This table collects revPBE results for the mean nearest-neighbour distance and effective hole mass of 6 crystals that contain cadmium. I performed the calculations with GPAW 26.7.0.

<table>
<tr><th>crystal</th><th>structure</th><th>mean nearest-neighbour distance (Å)</th><th>hole mass (mₑ)</th></tr>
<tr><td>CdF2</td><td>fluorite</td><td>2.397</td><td>2.769</td></tr>
<tr><td>HfCd2SiO6</td><td>Cm</td><td>1.983</td><td>2.157</td></tr>
<tr><td>CdZnS2</td><td>P-4m2</td><td>2.443</td><td>0.343</td></tr>
<tr><td>ZnCdSeS</td><td>Pmm2</td><td>2.484</td><td>0.261</td></tr>
<tr><td>ZnCdSe2</td><td>P-4m2</td><td>2.567</td><td>0.188</td></tr>
<tr><td>CdTe</td><td>wurtzite</td><td>2.887</td><td>0.182</td></tr>
</table>

Of all entries, CdF2 has the largest effective hole mass (2.769 mₑ) and CdTe the smallest (0.182 mₑ). Across the table, the mean nearest-neighbour distance and the effective hole mass broadly move in opposite directions.

An exception: CdF2 has a larger mean nearest-neighbour distance than HfCd2SiO6 (2.397 Å against 1.983 Å), yet its effective hole mass of 2.769 mₑ is larger than the 2.157 mₑ of HfCd2SiO6. I find a mean effective hole mass of 0.264 mₑ for the 3 crystals that contain zinc, and of 1.703 mₑ for all others.